The maximum gap near the Fermi level and distance to the site's neighbours of point defects in crystals that contain selenium

Set out below are the maximum gap near the Fermi level and distance to the site's neighbours of 18 point defects in crystals that contain selenium. Every value was calculated with VASP, using PBE.

```
crystal     crystal structure                             defect  max. gap near the Fermi level (eV)  mean distance to neighbours (Å)
Cd2TeSe                  P3m1          P-doped, cell of 36 atoms                                 0.2                           2.5271
Pb4SeS3                  R-3m                           6.25% Au                                 0.4                           2.9414
Bi2SeO2                I4/mmm         Br-doped, cell of 25 atoms                                 0.5                           3.6197
Cd2SeS                   P3m1         Cl-doped, cell of 36 atoms                                 0.6                           2.8717
Sb2TeSe2                    –  Bi-doped, sheet, cell of 35 atoms                                 0.6                           3.1528
Zn4Te3Se                  R3m          I-doped, cell of 32 atoms                                 0.7                           2.8970
Zn4CdSe5                  R3m                           6.67% As                                 0.7                           2.4349
NaTiCu3Se4              P-43m         Cd-doped, cell of 36 atoms                                 0.7                           2.7115
ZnCdSeS                   R3m         Ag-doped, cell of 28 atoms                                 0.7                           2.6111
Zn3HgSe2S2                 Cm                           16.7% Al                                 0.7                           2.3643
SnSe2                       –                    12.5% Br, sheet                                 0.8                           2.9669
MgZnSe2                  P3m1         Br-doped, cell of 36 atoms                                 1.2                           2.8042
Sn3SeS5                     –                        5% I, sheet                                 1.3                           3.1177
Zn2SeS                    R3m          P-doped, cell of 28 atoms                                 1.3                           2.3195
LaCuSeO                P4/nmm          P-doped, cell of 32 atoms                                 1.4                           2.3256
MgSe                rock salt          I-doped, cell of 54 atoms                                 1.7                           2.9941
RbLuSe2                  R-3m         Ba-doped, cell of 28 atoms                                 1.9                           3.3463
ZnBeSe2                  P3m1          N-doped, cell of 36 atoms                                 1.9                           1.7775
```

The extremes of distance to the site's neighbours are found in Br-doped Bi2SeO2 (3.6197 Å) and N-doped ZnBeSe2 (1.7775 Å). No evident connection between the distance to the site's neighbours and the maximum gap near the Fermi level emerges from these values.